For 10 crystals of space group I-42d that contain tellurium, the elastic constant C11, lattice parameter a, elastic constant C44 and elastic constant C13 were calculated with PBEsol in GPAW. The results are listed in the table below.

```
crystal  C11 (GPa)   a (Å)  C44 (GPa)  C13 (GPa)
GaAuTe2       74.0  6.2092      27.46      47.18
AgInTe2       57.4  6.4152      20.71      39.47
CuBTe2       124.1  5.6198      58.17      60.87
MgCdTe2       49.3  6.4466      18.02      33.99
AlAgTe2       66.8  6.2727      24.11      43.42
AlCuTe2       80.1  5.9979      34.29      47.25
GaAgTe2       66.9  6.2617      24.91      42.51
NaAlTe2       48.3  7.1818      10.92      20.26
GaCuTe2       80.1  5.9877      35.47      45.41
AlAuTe2       74.6  6.2099      27.08      49.09
```

Arranging the crystals by lattice parameter a arranges them by elastic constant C44 in reverse. The two orders are exact opposites. The series GaCuTe2 5.9877 Å, GaAgTe2 6.2617 Å, GaAuTe2 6.2092 Å, in which only one element changes down a group of the periodic table, shows no steady trend in lattice parameter a. Among the 3 crystals that contain copper, the lattice parameter a averages 5.8685 Å, and among the others it averages 6.4282 Å.